# Calculated band gap and formation energy of crystals that contain strontium

The band gap and formation energy of 12 crystals that contain strontium are given in the table below. None of these values is measured: each was calculated with PBE in GPAW.

```
crystal	structure	band gap (eV)	formation energy (eV/atom)
SrSnP	P4/nmm	0.000	-0.76
Sr3CaLiGaAs4	Cm	0.157	-1.00
SrAu2	P6/mmm	0.000	-0.74
Sr2TiIrO6	I4/m	0.000	-2.38
SrHfAl2O6	P-3m1	2.801	-2.89
SrLaI4	C2/c	0.000	-1.70
Sr2NbSbO6	Pmm2	0.722	-2.37
SrZrGa4Pd4	P4mm	0.000	-0.62
SrCl2	fluorite	5.226	-2.54
Sr2Zr2Se3O3	Pmmm	0.682	-2.15
Sr3Ru2SnO9	Cmmm	0.000	-1.87
BaSrAl8	C2/m	0.000	-0.23
```

There is a general tendency for the band gap to be smaller where the formation energy is higher. One exception concerns Sr3CaLiGaAs4 and Sr2TiIrO6. The formation energy is higher for Sr3CaLiGaAs4 (-1.00 eV/atom) than for Sr2TiIrO6 (-2.38 eV/atom), while the band gap of Sr3CaLiGaAs4, at 0.157 eV, is larger than that of Sr2TiIrO6, at 0.000 eV. BaSrAl8 comes out with the highest formation energy in the table, -0.23 eV/atom, whilst SrHfAl2O6 has the lowest formation energy, -2.89 eV/atom.